## Point defects in crystals that contain selenium: maximum atomic spin moment and distance to the site's neighbours

The table holds 8 point defects in crystals that contain selenium. It lists their maximum atomic spin moment and distance to the site's neighbours. The unnamed code was used to compute these with PBEsol.

```
crystal      crystal structure                                                                 defect  max. spin moment of an atom (μB)  mean distance to neighbours (Å)
CdSe                  wurtzite                                             Mn-doped, cell of 36 atoms                              4.23                             2.50
Mn2SeS                    C2/m  Br-doped, +3.6% biaxial strain in the (11-20) plane, cell of 36 atoms                              3.90                             2.78
InCuSe2                  I-42d                                                               12.5% Fe                              2.67                             2.38
In2Ni3Se2                 R-3m                                             Fe-doped, cell of 28 atoms                              1.70                             2.27
MgSe               zinc blende                                             Sb-doped, cell of 54 atoms                              0.33                             2.81
Na3SbSe4                 I-43m                                             As-doped, cell of 32 atoms                              0.30                             2.54
SrGa2Te2Se2               Cccm                                             Sb-doped, cell of 28 atoms                              0.27                             2.63
Al2SeS                       –                                      As-doped, sheet, cell of 32 atoms                              0.20                             2.41
```

In this table, the distance to the site's neighbours and the maximum atomic spin moment show no clear relation. The distance to the site's neighbours ranges from 2.27 Å to 2.81 Å. The low end is Fe-doped In2Ni3Se2. The high end is Sb-doped MgSe.